We start with a table of 13 elemental crystals. Its columns show the density, Fermi velocity, density of states near the Fermi level and volume per atom, each calculated with VASP at the r2SCAN-L level.

| crystal | density (g/cm³) | mean Fermi velocity (×10⁵ m/s) | DOS within 0.2 eV of the Fermi level (states/eV per atom) | volume per atom (Å³) |
|---|---|---|---|---|
| Sn (I4_1/amd) | 7.01 | 12.2 | 0.5 | 28.1 |
| Li (hcp) | 0.58 | 8.0 | 0.5 | 19.8 |
| Li (R-3m) | 0.59 | 7.8 | 0.5 | 19.5 |
| Li (fcc) | 0.60 | 8.1 | 0.5 | 19.2 |
| Ag (bcc) | 10.03 | 14.0 | 0.3 | 17.9 |
| Ti (hcp) | 4.61 | 2.7 | 1.1 | 17.3 |
| Mo (hcp) | 9.87 | 5.0 | 1.3 | 16.1 |
| Ir (P4_2/mnm) | 21.60 | 3.5 | 1.2 | 14.8 |
| Ir (fcc) | 21.95 | 7.5 | 1.0 | 14.5 |
| Rh (bcc) | 11.77 | 3.7 | 1.8 | 14.5 |
| Rh (fcc) | 12.18 | 5.8 | 1.4 | 14.0 |
| Ru (fcc) | 12.14 | 6.7 | 1.1 | 13.8 |
| Ru (hcp) | 12.19 | 6.6 | 0.8 | 13.8 |

In most cases, a crystal whose density is higher has a smaller volume per atom. Compare Ir (P4_2/mnm) with Ru (fcc). Although Ir (P4_2/mnm) has the higher density of the two (21.60 g/cm³ and 12.14 g/cm³), its volume per atom of 14.8 Å³ is larger than the 13.8 Å³ of Ru (fcc). Although the atoms in Ir (P4_2/mnm) take up more room than those in Ru (fcc), Ir (P4_2/mnm) is denser. This is because its mean atomic mass is 192.2 u, compared with 101.1 u for Ru (fcc), and density is simply mean atomic mass over volume per atom.